Values of minimum direct gaps in crystals that contain phosphorus

Below are calculated minimum direct gaps for 14 crystals that contain phosphorus. The values come from MS2 calculations run in GPAW. The crystal structures had been relaxed beforehand with r2SCAN. Mean atomic masses are taken from the chemical formula, not calculated.

| crystal | mean atomic mass (u) | minimum direct gap (eV) |
|---|---|---|
| Al2AsP (P3m1) | 39.96 | 2.591 |
| AlGa2P3 (Cm) | 43.23 | 2.019 |
| AlGaInP3 (Imm2) | 50.74 | 1.942 |
| AlBP2 (P3m1) | 24.93 | 1.880 |
| Al4AsP3 (Amm2) | 34.47 | 1.819 |
| Al3Ga3As2P4 (Pmm2) | 46.99 | 1.814 |
| Sn3P4 (P-43m) | 68.58 | 1.325 |
| K4ZnAsP (R3m) | 46.81 | 1.240 |
| SrZn2P2 (P-3m1) | 56.07 | 1.179 |
| AlInAsP (P3m1) | 61.92 | 1.172 |
| GaB2SbP2 (P3m1) | 45.84 | 1.055 |
| Na3P (P6_3/mmc) | 24.99 | 0.903 |
| In4AsP3 (Pm) | 78.39 | 0.737 |
| K3P (P6_3/mmc) | 37.07 | 0.615 |

Al2AsP has the largest minimum direct gap in the table (2.591 eV), and K3P has the smallest minimum direct gap (0.615 eV). No systematic dependence of the mean atomic mass on the minimum direct gap is apparent. Crystals that contain aluminium, 7 in total, average 1.891 eV in minimum direct gap. The remaining crystals average 1.008 eV.